Numerical experiment: mean nearest-neighbour distance and net spin moment per atom of crystals of space group Cm

The following table gives the mean nearest-neighbour distance and net spin moment per atom of 8 crystals of space group Cm. The values are results of PBE calculations carried out in Quantum ESPRESSO.

| crystal | mean nearest-neighbour distance (Å) | net moment per atom (μB) |
|---|---|---|
| MnZnCd2Te4 | 2.74 | 0.625 |
| MgCuO2 | 1.97 | 0.246 |
| MnFeAs2O6 | 1.87 | 0.850 |
| NiCu2Ru | 2.53 | 0.154 |
| VMn2PO7 | 1.71 | 0.909 |
| MnFeSb2O6 | 1.96 | 0.835 |
| MnFeP2O6 | 1.66 | 0.926 |
| Al3In2CuO8 | 1.90 | 0.007 |

On the whole, the mean nearest-neighbour distance is smaller where the net spin moment per atom is larger. The tendency fails for MnZnCd2Te4 relative to Al3In2CuO8: the net spin moment per atom is larger for MnZnCd2Te4 (0.625 μB, as against 0.007 μB), whereas the mean nearest-neighbour distance is larger (2.74 Å, as against 1.90 Å). The largest net spin moment per atom belongs to MnFeP2O6 (0.926 μB) and the smallest to Al3In2CuO8 (0.007 μB). Each step down the group gives a lower value of net spin moment per atom: MnFeP2O6 0.926 μB, MnFeAs2O6 0.850 μB, MnFeSb2O6 0.835 μB.